The table below lists the volume per atom, formation energy and density of 17 crystals of space group P-4m2, as calculated with MS2 in GPAW 26.7.0. Unlike the other columns, the mean atomic mass was not calculated but taken from the formula.

| crystal | mean atomic mass (u) | volume per atom (Å³) | formation energy (eV/atom) | density (g/cm³) |
|---|---|---|---|---|
| GaAlP2 | 40 | 20.6 | -0.5904 | 3.195 |
| Al2SbAs | 63 | 26.0 | -0.3810 | 4.003 |
| Na2InCuP2 | 48 | 19.5 | -0.2871 | 4.071 |
| InBP2 | 47 | 17.7 | 0.0246 | 4.410 |
| SiGe3 | 61 | 22.1 | 0.0246 | 4.625 |
| CuInS2 | 61 | 21.3 | -0.4785 | 4.737 |
| MgHgS2 | 72 | 24.3 | -0.8806 | 4.939 |
| SiGeSn2 | 85 | 27.7 | 0.1099 | 5.065 |
| ScInN2 | 47 | 15.0 | -0.8105 | 5.200 |
| Na2InAuP2 | 70 | 20.8 | -0.2467 | 5.588 |
| Ge3C | 57 | 16.9 | 0.5402 | 5.640 |
| GaInSb2 | 107 | 31.3 | -0.0960 | 5.676 |
| Cd2TeSe | 108 | 31.3 | -0.4770 | 5.727 |
| InCuSe2 | 84 | 24.3 | -0.3891 | 5.745 |
| CuAgI2 | 106 | 30.5 | -0.1712 | 5.787 |
| InBN2 | 38 | 9.9 | 0.0138 | 6.456 |
| GaInN2 | 53 | 13.6 | -0.1463 | 6.496 |

Looking down the column for formation energy, we find the highest value for Ge3C (0.5402 eV/atom) and the lowest for MgHgS2 (-0.8806 eV/atom). Knowing the formation energy of a crystal in this table tells us little about its density. Dividing the table into the 3 crystals that contain germanium and those that do not gives mean formation energy values of 0.2249 eV/atom and -0.3511 eV/atom respectively.